Work function and mean nearest-neighbour distance of films that contain aluminium

Here are 8 films that contain aluminium with their work function and mean nearest-neighbour distance. The values come from PBEsol calculations run in GPAW 26.7.0.

```
crystal          crystal structure                     film  work function (eV)  mean nearest-neighbour distance (Å)
Al5Cu3Ag2(010)                C2/m                    4.1 Å               4.518                               2.5355
AlCo(001)                    P2_13                    6.8 Å               4.619                               2.3630
AlGa(10-10)                   R-3m                    8.3 Å               4.150                               2.7614
AlInCu(110)                   Fmmm                    6.6 Å               4.259                               2.5697
Zn2Al3(010)                      –  14 Å, Al at the surface               4.052                               2.7493
Al4CuRu(100)                P2_1/m                   12.4 Å               4.535                               2.4803
La2Al6NiCu(100)                  –   8 Å, Ni at the surface               3.898                               2.5590
AlPb(100)                     C2/m                   10.6 Å               3.965                               2.9784
```

- The work function runs from 3.898 eV for La2Al6NiCu(100) up to 4.619 eV for AlCo(001).
- Crystals with a larger mean nearest-neighbour distance mostly have a smaller work function, though not in every case.
- Compare AlGa(10-10) and La2Al6NiCu(100): AlGa(10-10) has a mean nearest-neighbour distance of 2.7614 Å and La2Al6NiCu(100) one of 2.5590 Å, so AlGa(10-10) has the larger mean nearest-neighbour distance. Its work function is larger, though: 4.150 eV for AlGa(10-10), 3.898 eV for La2Al6NiCu(100).